## Density, formation energy and mean nearest-neighbour distance for crystals that contain gallium

I computed density, formation energy and mean nearest-neighbour distance for 7 crystals that contain gallium with PBE, using VASP. The results are in the table. I took the mean atomic mass from the formula, not from the calculations.

```
crystal             density (g/cm³)  formation energy (eV/atom)  mean nearest-neighbour distance (Å)  mean atomic mass (u)
Ga2SeS (Pmn2_1)                 4.1                     -0.5415                                2.417                 62.62
Al5Ga3N8 (Cm)                   4.3                     -1.0535                                1.913                 28.51
Al2Ga3In5As10 (Pm)              5.0                     -0.2961                                2.543                 79.32
Ga8Sb3As3P2 (P3m1)              5.0                     -0.2331                                2.502                 75.61
Ti2Ga (P6_3/mmc)                5.7                     -0.3997                                2.654                 55.15
AlGa3In4AsN7 (Pm)               6.1                     -0.1802                                2.049                 54.28
TaGa (P4/mmm)                  12.5                     -0.1000                                2.845                125.34
```

- The density ranges from 4.1 g/cm³ for Ga2SeS to 12.5 g/cm³ for TaGa.
- Where the density is higher, the formation energy is mostly higher as well.
- Compare Ti2Ga and Ga8Sb3As3P2. The density of Ti2Ga is higher (5.7 g/cm³ against 5.0 g/cm³), but its formation energy, -0.3997 eV/atom, is lower than that of Ga8Sb3As3P2, -0.2331 eV/atom.